## Results for crystals of space group I-42m: formation energies

Scope: 21 crystals of space group I-42m. Quantities: formation energies. Method: PBEsol, run in the unnamed plane-wave code. No calculation is needed for the mean atomic mass, which follows from the formula.

```
crystal      formation energy (eV/atom)  mean atomic mass (u)
LaLuTi2O6                       -3.2064                 50.56
InCd2AgSe4                      -0.4681                 95.42
Mg2ZnHgTe4                      -0.5364                103.12
AlCu2AgTe4                      -0.1216                 96.54
ZrZnCu2Se4                      -0.5863                 74.95
MgCu2SnSe4                      -0.4889                 73.25
Cu3AsS4                         -0.2509                 49.23
Ga4SiSn3                         0.0821                 82.89
La4MnFe3Si4                     -0.5929                 74.20
Re3P                            -0.0931                147.40
KMg2GaS4                        -1.1791                 35.71
Ni4PtRuSi6                      -0.3458                 58.29
MgCu2GeTe4                      -0.2276                 91.80
KAg2AsO4                        -1.0091                 49.22
SrCu2SiS4                       -0.9251                 46.38
LaLuGa2O6                       -2.6871                 54.93
CdCu2SnSe4                      -0.3390                 84.26
AlGaIn2S4                       -0.6707                 56.82
Mg2ZnCdSe4                      -0.9092                 67.79
PtIr4RuSi6                      -0.3494                102.80
Rb3NbO8                         -1.4578                 39.78
```

The extremes of formation energy are 0.0821 eV/atom for Ga4SiSn3 and -3.2064 eV/atom for LaLuTi2O6. Most crystals with a higher formation energy also show a higher mean atomic mass.

One exception is Cu3AsS4 against ZrZnCu2Se4: Cu3AsS4 has the higher formation energy (-0.2509 eV/atom against -0.5863 eV/atom), yet its mean atomic mass is lower (49.23 u against 74.95 u). Averaged over the 4 crystals that contain oxygen, the formation energy is -2.0901 eV/atom. Over the remaining crystals it is -0.4707 eV/atom.